The lattice parameter a, formation energy and lattice parameter b listed here for 6 crystals of space group P2_1 are calculated values. We obtained them with optB88-vdW in SIESTA 5.4.2. The column with the mean atomic mass was not calculated. It is simply worked out from the chemical formula.

| crystal | a (Å) | formation energy (eV/atom) | b (Å) | mean atomic mass (u) |
|---|---|---|---|---|
| Co4Si3Ge | 5.32 | -0.3548 | 5.9949 | 49.1 |
| Pd2Bi2TeSe | 6.72 | -0.2931 | 6.7255 | 139.6 |
| Pd4Si3Ge | 5.81 | -0.4098 | 6.3350 | 72.8 |
| NiPdPt2Ge4 | 5.77 | -0.3262 | 6.1718 | 105.7 |
| Pt4Si3Ge | 5.79 | -0.5200 | 6.0606 | 117.2 |
| Ni4Si3Ge | 5.22 | -0.3683 | 5.7128 | 49.0 |

Across the table, a larger lattice parameter a tends to go with a larger lattice parameter b. Compare Pt4Si3Ge with NiPdPt2Ge4. Although Pt4Si3Ge has the larger lattice parameter a (5.79 Å, against 5.77 Å), its lattice parameter b of 6.0606 Å is smaller than the 6.1718 Å of NiPdPt2Ge4. Down one group of the periodic table, with everything else unchanged, the lattice parameter a does not follow a single direction: Ni4Si3Ge 5.22 Å, Pd4Si3Ge 5.81 Å, Pt4Si3Ge 5.79 Å.